The following table brings together 7 nitrogen-doped crystals that contain oxygen, with substitution energy and density of states near the Fermi level for each, as calculated with PBEsol in the program Quantum ESPRESSO 7.5.

```
crystal,crystal structure,defect,substitution energy (eV),DOS within 0.4 eV of the Fermi level (states/eV per atom)
HfSiO,P4/nmm,"N-doped, cell of 24 atoms",1.512,0.2
OsO2,P4_2/mnm,"N-doped, cell of 24 atoms",1.800,0.6
PtRuO4,Cmmm,"N-doped, cell of 24 atoms",1.986,0.5
BaSrNb2O6,Fm-3m,"N-doped, cell of 30 atoms",2.437,0.2
SrPd3O4,Pm-3n,"N-doped, cell of 32 atoms",2.835,0.3
Ag5Pb2O6,P-31m,"N-doped, cell of 26 atoms",2.846,0.1
Sr3AlO,Pm-3m,"N-doped, cell of 40 atoms",3.941,0.7
```

In this set of crystals, the substitution energy does not appear to depend in any clear way on the density of states near the Fermi level. The highest substitution energy in the table belongs to N-doped Sr3AlO, at 3.941 eV, while N-doped HfSiO sits at the other end with 1.512 eV. Each defect is neutral, and its energy is given for atoms traded with the pure elements.